# Computed values: electron affinity, ionisation energy and minimum direct gap of films with (001) faces

This table holds calculated electron affinity, ionisation energy and minimum direct gap for 17 films with (001) faces. The method was r2SCAN, run in the unnamed plane-wave code.

```
crystal        crystal structure             film  electron affinity (eV)  ionisation energy (eV)  minimum direct gap (eV)
BaO(001)               rock salt            5.5 Å                     0.8                   3.047                    2.457
Sr2NF(001)                 Fd-3m           10.6 Å                     1.4                   2.498                    1.145
MgH2(001)                 rutile            4.5 Å                     1.5                   5.248                    3.907
HfO2(001)                 rutile            8.0 Å                     1.7                   5.444                    3.810
Sr5TeSe4(001)               I4/m            9.4 Å                     2.0                   4.692                    2.656
GaBiO3(001)                 Pcca            9.9 Å                     2.4                   4.615                    2.195
SrMoO4(001)               I4_1/a            6.1 Å                     3.0                   7.294                    4.267
Ge(001)                  diamond  7.1 Å, H-capped                     3.2                   5.112                    1.900
Zr3HfO8(001)                Immm            6.9 Å                     3.4                   7.699                    4.287
HfGeO4(001)               I4_1/a            8.0 Å                     3.5                   7.854                    4.633
LaAs(001)              rock salt            9.2 Å                     3.6                   3.796                    0.158
AlSiP3(001)                 Pnma            6.1 Å                     3.9                   5.337                    1.696
TiO2(001)                   C2/m           12.4 Å                     4.3                   7.216                    3.264
LaBiO4(001)                 C2/c            4.1 Å                     4.5                   6.086                    1.644
ZnSnO3(001)                 C2/m            5.9 Å                     5.4                   7.854                    2.648
NaIO4(001)                I4_1/a            8.5 Å                     5.7                   8.689                    2.943
Ge2SnO6(001)                C2/c            7.9 Å                     5.9                   7.471                    1.721
```

The electron affinity tends to follow the ionisation energy. It is mostly larger where the ionisation energy is higher. Check HfO2(001) and LaAs(001) for yourself. HfO2(001) has the higher ionisation energy (5.444 eV, against 3.796 eV for LaAs(001)), yet its electron affinity (1.7 eV) is smaller than that of LaAs(001) (3.6 eV). Averaged over the 11 crystals that contain oxygen, the ionisation energy is 6.661 eV. Averaged over the others, it is 4.447 eV.